# Crystals of the Cu3Au type, density and lattice parameter a

The table gives density and lattice parameter a for 11 crystals of the Cu3Au type, calculated with PBE in VASP. The mean atomic mass column follows directly from each formula.

```
crystal  density (g/cm³)  a (Å)  mean atomic mass (u)
CuI3                 5.7   5.07                   111
GaOs3               18.2   3.88                   160
Ru3N                10.4   3.70                    79
Ru3Se               11.0   3.87                    96
ZrV3                 6.3   4.02                    61
CsOs3               16.4   4.14                   176
CaMn3                4.7   4.16                    51
YHf3                10.7   4.59                   156
Ta3Ag               15.0   4.16                   163
Y3Ge                 5.4   4.70                    85
Zn3F                 5.8   3.95                    54
```

As a rule, though not in every case, the crystals with a higher mean atomic mass also have a higher density. CuI3 and Ru3N go against this tendency. The mean atomic mass of CuI3 is 111 u and that of Ru3N is 79 u, but the density of CuI3, 5.7 g/cm³, is lower than that of Ru3N, 10.4 g/cm³.

The volume per atom of CuI3, 32.5 Å³, exceeds that of Ru3N, 12.7 Å³, enough to make CuI3 the less dense of the two although its atoms are heavier. GaOs3 has the highest density in the table, 18.2 g/cm³. The lowest belongs to CaMn3, with 4.7 g/cm³.